The table collects the calculated minimum direct gap, electron affinity and ionisation energy of 11 films that contain antimony, obtained with HSE06+D3(BJ) as implemented in VASP 6.6.1. The crystal structures had previously been relaxed with PBEsol.

```
crystal	crystal structure	film	minimum direct gap (eV)	electron affinity (eV)	ionisation energy (eV)
GaInSbP(11-20)	R3m	4.2 Å	2.31	3.387	5.49
AlSb(110)	zinc blende	4.4 Å	2.24	3.569	5.59
GaInSb2(11-20)	R3m	4.5 Å	1.92	3.528	5.20
Al2In3SbAs4(010)	Cm	8.5 Å	1.88	3.757	5.45
AlGa2InSb4(11-20)	P3m1	8.8 Å	1.80	3.696	5.22
AlGaSbP(11-20)	P3m1	6.1 Å	1.43	4.413	5.45
In3SbP2(100)	I-4m2	8.6 Å	1.41	3.668	5.08
Ga3InSbAs3(010)	Cm	10.4 Å	1.39	3.959	5.22
InSb(10-10)	wurtzite	8.0 Å	1.34	3.666	4.93
BiSbTe2S(010)	Cm	8.4 Å	1.09	3.997	4.98
In3Sb2P(010)	Imm2	20.1 Å	0.87	4.041	4.92
```

The highest ionisation energy in the table is found for AlSb(110) (5.59 eV), and the lowest ionisation energy for In3Sb2P(010) (4.92 eV). In most cases, the minimum direct gap is larger where the ionisation energy is higher. One deviation is seen for AlGaSbP(11-20) compared with GaInSb2(11-20): the ionisation energy is higher for AlGaSbP(11-20) (5.45 eV) than for GaInSb2(11-20) (5.20 eV), whereas the minimum direct gap of AlGaSbP(11-20) (1.43 eV) is smaller than that of GaInSb2(11-20) (1.92 eV). For the remaining crystals the mean ionisation energy is 5.12 eV, whereas for the 4 crystals that contain aluminium it is 5.43 eV.